### Maximum shift of a host atom, defect formation energy and outward shift of the neighbours of point defects in crystals that contain antimony

For 8 point defects in crystals that contain antimony, I calculated maximum shift of a host atom, defect formation energy and outward shift of the neighbours with PBE in SIESTA, and the table collects them.

| crystal | crystal structure | defect | max. shift of a host atom (Å) | defect formation energy (eV) | mean outward shift of neighbours (Å) |
|---|---|---|---|---|---|
| Mg4InSb | R-3m | Mg-on-In antisite, cell of 24 atoms | 0.027 | 1.20 | 0.003 |
| Na6HgSb | P-6m2 | Sb-on-Na antisite (site 2 of 2), cell of 24 atoms | 1.179 | -0.87 | -0.099 |
| PbSb2O6 | P-31m | Sb vacancy, cell of 26 atoms | 0.247 | 10.90 | 0.148 |
| GeSb2Te3Se | – | Te vacancy (next to 3 Ge and 3 Sb), sheet, cell of 27 atoms | 0.276 | 1.49 | -0.041 |
| AlGaSbP | R3m | Al-on-P antisite, cell of 28 atoms | 0.153 | 2.02 | 0.074 |
| Sb4AsTe4Br | – | Sb vacancy (site 4 of 4), sheet, cell of 19 atoms | 2.171 | 1.20 | -0.323 |
| ScPtSb | half-Heusler | Pt-on-Sc antisite, cell of 24 atoms | 0.050 | 4.36 | 0.050 |
| Al2BiSb | Pm | Sb vacancy (site 1 of 3), cell of 23 atoms | 0.803 | 3.30 | -0.284 |

Crystals with a larger maximum shift of a host atom mostly have a smaller outward shift of the neighbours, though not in every case. Compare the Sb vacancy in PbSb2O6 with the Mg-on-In antisite in Mg4InSb: the Sb vacancy in PbSb2O6 has the larger maximum shift of a host atom, 0.247 Å against 0.027 Å, while its outward shift of the neighbours of 0.148 Å is larger than the 0.003 Å of the Mg-on-In antisite in Mg4InSb. Of all entries, the Sb vacancy in PbSb2O6 shows the largest outward shift of the neighbours, 0.148 Å, and the Sb vacancy in Sb4AsTe4Br the smallest, -0.323 Å. Defect energies are for the neutral state, taking the pure elements as the source and sink of atoms.